This table gives calculated minimum optical phonon frequency and transverse speed of sound for 10 crystals of space group Amm2. The calculations used PET-OMAD-S and were run in UPET 0.3.1.

| crystal | min. optical phonon at Γ (cm⁻¹) | transverse speed of sound (km/s) |
|---|---|---|
| Ti3W3Si4 | 98 | 3.489 |
| GeSn4C3 | 64 | 2.823 |
| Ca2GaGe | 109 | 2.903 |
| Ca2CdSb | 67 | 2.189 |
| La2SiGe | 90 | 1.909 |
| Al2In2BiAs3 | 27 | 2.051 |
| ZrHfTi2N2 | 134 | 3.911 |
| Li2Nb3TeS6 | 45 | 2.239 |
| TaNb4CN4 | 98 | 4.365 |
| VWSi3Ge | 156 | 4.240 |

Values of the minimum optical phonon frequency extend from 156 cm⁻¹ in the case of VWSi3Ge to 27 cm⁻¹ in the case of Al2In2BiAs3. In most cases, a crystal with a higher transverse speed of sound than another also has the higher minimum optical phonon frequency of the two. The tendency does not hold for Li2Nb3TeS6 and La2SiGe: Li2Nb3TeS6 has the higher transverse speed of sound of the two, 2.239 km/s against 1.909 km/s, but its minimum optical phonon frequency, 45 cm⁻¹, is lower than that of La2SiGe, 90 cm⁻¹. In the case of TaNb4CN4 and ZrHfTi2N2, too, the expected relation does not hold. The transverse speed of sound of TaNb4CN4 is higher (4.365 km/s versus 3.911 km/s for ZrHfTi2N2), but the minimum optical phonon frequency of TaNb4CN4 is lower (98 cm⁻¹ versus 134 cm⁻¹). Taken as a group, the 3 crystals that contain silicon average 115 cm⁻¹ in minimum optical phonon frequency. The others average 78 cm⁻¹.